The following entries cover 10 crystals with the half-Heusler structure. Their lattice parameter a and density are calculated values, obtained with rev-vdW-DF2 in CP2K 2026.2. The column of mean atomic mass is fixed by the formula of each crystal and is not a computed result.

```
crystal  mean atomic mass (u)  a (Å)  density (g/cm³)
TiNiSi                  44.88  5.554            5.220
TiPdSi                  60.79  5.861            6.016
AlCuRu                  63.87  5.676            6.958
AlCuAg                  66.13  5.925            6.336
NbRuSi                  74.02  5.914            7.131
ZrPdSi                  75.24  6.097            6.614
RuWSi                  104.33  5.814           10.580
HfPdSi                 104.33  6.052            9.377
YAuSn                  134.86  6.724            8.840
LuNiBi                 147.55  6.398           11.228
```

In this table the largest lattice parameter a belongs to YAuSn (6.724 Å) and the smallest to TiNiSi (5.554 Å). On the whole, the mean atomic mass is higher where the lattice parameter a is larger. One exception is AlCuAg: its lattice parameter a of 5.925 Å is larger than the 5.814 Å of RuWSi, but its mean atomic mass, 66.13 u, is lower than that of RuWSi, 104.33 u. The 6 crystals that contain silicon have a mean lattice parameter a of 5.882 Å, against 6.181 Å for the others.